### Crystals of space group P-1 that contain oxygen: lattice parameter c, shear modulus and band gap

This entry collects the lattice parameter c, shear modulus and band gap of 7 crystals of space group P-1 that contain oxygen. The values are results of PBE calculations performed with the unnamed code.

```
crystal         c (Å)  shear modulus (GPa)  band gap (eV)
NaLiCu2O4      5.3010                   34            0.4
SiGe2SnO8      5.3618                  123            1.5
HfWO4          5.3657                  101            0.0
In2PO5         6.9720                   43            2.0
In2AsO5        7.0979                   39            1.6
CaAl2Ga2O7     8.0012                   41            3.2
Sc2Al4GaInO12  8.3047                   65            2.2
```

Crystals with a larger band gap tend, on the whole, to have a larger lattice parameter c as well. The tendency does not hold for NaLiCu2O4 and HfWO4. With a band gap of 0.4 eV, NaLiCu2O4 lies above HfWO4 at 0.0 eV, yet the lattice parameter c of NaLiCu2O4 is smaller, with 5.3010 Å against 5.3657 Å. The values of lattice parameter c lie between 5.3010 Å, found for NaLiCu2O4, and 8.3047 Å, found for Sc2Al4GaInO12.